Using PET-OMat-S in UPET, I worked out the mean nearest-neighbour distance, Debye temperature and density for 7 crystals that contain scandium, and these calculated values make up the table below.

| crystal | structure | mean nearest-neighbour distance (Å) | elastic Debye temperature (K) | density (g/cm³) |
|---|---|---|---|---|
| ScGa2InB4N8 | C2 | 1.716 | 756 | 5.3 |
| ScNi2RuO6 | R3 | 1.994 | 555 | 5.5 |
| Sc4GaInN6 | Cm | 2.091 | 511 | 4.6 |
| Sc5In2N7 | I-4m2 | 2.126 | 438 | 4.4 |
| ScAlInBP4 | Cm | 2.230 | 418 | 3.6 |
| ScNi2 | cubic Laves | 2.578 | 437 | 6.6 |
| Sc2Al3Ni | P-3m1 | 2.730 | 370 | 3.8 |

ScGa2InB4N8 comes out with the highest Debye temperature in the table, 756 K, whilst Sc2Al3Ni has the lowest Debye temperature, 370 K. The data suggest that the mean nearest-neighbour distance tends to decrease as the Debye temperature increases, even if not every crystal follows this. One exception concerns ScNi2 and ScAlInBP4. The Debye temperature is higher for ScNi2 (437 K) than for ScAlInBP4 (418 K), while the mean nearest-neighbour distance of ScNi2, at 2.578 Å, is larger than that of ScAlInBP4, at 2.230 Å. The 3 crystals that contain nitrogen have a mean Debye temperature of 568 K, whereas the others have a mean of 445 K.